This data set lists the elastic constant C33, volume per atom and bulk modulus of 10 crystals that contain arsenic, all calculated with MACE-MPA-0 in MACE 0.3.16.

```
crystal,C33 (GPa),volume per atom (Å³),bulk modulus (GPa)
YSc3Ga3In2As9 (P31m),113,21.366,72.3
BaZn2AsP (P3m1),102,23.739,58.1
LaFe2As2 (I4/mmm),128,17.442,122.3
Ni2As (P-62m),150,12.634,154.6
In6As3P2N (P3m1),113,26.160,61.6
TiNbAsC (P4/mmm),416,14.078,195.8
Rb4ZnAsP (R3m),32,40.454,14.2
AlSbAsN (P3m1),109,20.353,70.4
CeGaNi2As (I4mm),142,16.743,97.6
WAs2 (I4/mmm),136,17.821,141.3
```

As a general tendency, the bulk modulus is lower where the volume per atom is larger. Not every pair follows the trend. WAs2, whose volume per atom is larger than that of CeGaNi2As (17.821 Å³ versus 16.743 Å³), has a bulk modulus of 141.3 GPa, which is higher than the 97.6 GPa found for CeGaNi2As. The volume per atom ranges from 12.634 Å³ for Ni2As to 40.454 Å³ for Rb4ZnAsP.